# Computed mean nearest-neighbour distance and band gap for a set of crystals that contain magnesium

Using ABINIT 10.8.3, we computed the mean nearest-neighbour distance and band gap of 11 crystals that contain magnesium at the PBE level. The results are listed in the table. The mean atomic mass is included for reference and is fixed by the formula, independent of the calculations.

```
crystal        structure  mean nearest-neighbour distance (Å)  band gap (eV)  mean atomic mass (u)
MgTl2C2            P-3m1                                2.394          0.000                  91.4
Mg3CdN             Pm-3m                                2.369          0.000                  39.9
MgAgN       half-Heusler                                2.392          0.000                  48.7
Mg3BiH3            Pm-3m                                2.670          0.988                  40.7
Mg2ZnS3             Immm                                2.576          1.409                  35.0
CaMgHN            I4_1md                                2.220          1.620                  19.8
Mg2Se3C2O3            C2                                1.608          2.155                  35.8
MgSe            wurtzite                                2.595          2.550                  51.6
MgH2                Pa-3                                1.969          2.644                   8.8
Mg2ZrGeO6             R3                                1.969          4.082                  30.8
SrMgF4            Cmc2_1                                2.073          6.746                  31.3
```

For the majority of entries, a crystal whose mean nearest-neighbour distance is larger than that of another also has a higher mean atomic mass. This trend is not without exceptions. CaMgHN has a larger mean nearest-neighbour distance than Mg2Se3C2O3 (2.220 Å against 1.608 Å), yet its mean atomic mass is lower (19.8 u against 35.8 u). Whether all of these crystals can actually be made is not something these calculations can show, and some are known only on paper.